Calculations with PBEsol, carried out in FLEUR MaX-R8.1, give the band gaps of the 8 crystals that contain indium listed below. The mean atomic mass follows from the chemical formula alone and is not a result of the calculations. Calculations with PBEsol usually underestimate band gaps relative to measured ones.

\begin{tabular}{lrr}
\hline
crystal & mean atomic mass (u) & band gap (eV) \\
\hline
Al2InAs2P (Cm) & 58.27 & 1.21 \\
InAs (zinc blende) & 94.87 & 0.00 \\
YAl2InN4 (P-42m) & 39.21 & 1.32 \\
Y3In2N5 (R-3m) & 56.64 & 0.80 \\
Sc2GaIn2N5 (R3m) & 45.93 & 1.68 \\
AlInNi2Cu2 (P3m1) & 64.38 & 0.00 \\
AlIn3AsP3 (Amm2) & 67.41 & 0.87 \\
In2AuSn2 (I4/mmm) & 132.81 & 0.00 \\
\hline
\end{tabular}

Where the mean atomic mass is higher, the band gap is mostly smaller. An exception to the tendency is found in Al2InAs2P and Y3In2N5, where the mean atomic mass is higher for Al2InAs2P (58.27 u versus 56.64 u) while the band gap of Al2InAs2P is larger (1.21 eV versus 0.80 eV). Taken on their own, the 3 crystals that contain nitrogen give a mean band gap of 1.27 eV, against 0.42 eV for the rest.